This table gives calculated gap between filled and empty levels and maximum atomic spin moment for 10 point defects in crystals that contain oxygen. The method is PBE, and the program is VASP.

```
crystal    crystal structure                                                               defect  gap between filled and empty levels (eV)  max. spin moment of an atom (μB)
GeO2                  P3_221                                                             11.1% In                                      0.00                              0.22
VFeO4                   Cmcm                                           Mo-doped, cell of 36 atoms                                      0.00                              3.92
MgZnO2                 P-4m2                                         Mg vacancy, cell of 63 atoms                                      0.00                              0.26
NbFeO4                 I-4m2                                           Zn-doped, cell of 48 atoms                                      0.00                              3.74
ZnCdO2                  Pmm2  Cd vacancy, +1% biaxial strain in the (100) plane, cell of 31 atoms                                      0.00                              0.25
Y2Si2O7                 C2/m                                     Y interstitial, cell of 34 atoms                                      0.02                              0.18
ZrTiO4                 I-4m2                                           Sb-doped, cell of 30 atoms                                      0.14                              0.20
LaInCu2O4               C2/m                       12.5% N, +2% biaxial strain in the (001) plane                                      0.22                              0.32
ZrO2                P4_2/nmc                                                              6.25% N                                      0.32                              0.43
Ba2MnO3                 C2/c                           Ba vacancy (site 1 of 2), cell of 23 atoms                                      0.33                              4.03
```

In this table, the gap between filled and empty levels and the maximum atomic spin moment show no clear relation.